**Results: lattice parameter a and effective electron mass of crystals of space group Fm-3m that contain chlorine**

For 7 crystals of space group Fm-3m that contain chlorine, the lattice parameter a and effective electron mass were computed with PBE using GPAW 26.7.0, and the results are collected in the following table. It cannot be concluded from these calculations that all of the crystals can be prepared, and some of them exist only on paper.

| crystal | a (Å) | electron mass (mₑ) |
|---|---|---|
| Cs2SnCl6 | 10.7123 | 0.7 |
| Cs2PbCl6 | 10.8041 | 0.6 |
| Li6CdCl8 | 10.4506 | 0.5 |
| Cs2CdHgCl6 | 10.7149 | 0.2 |
| Cs2TeCl6 | 10.7662 | 0.7 |
| K2AlAgCl6 | 10.1259 | 0.3 |
| Cs2GePbCl6 | 11.0416 | 0.2 |

The effective electron masses and lattice parameters a in the table show no consistent connection.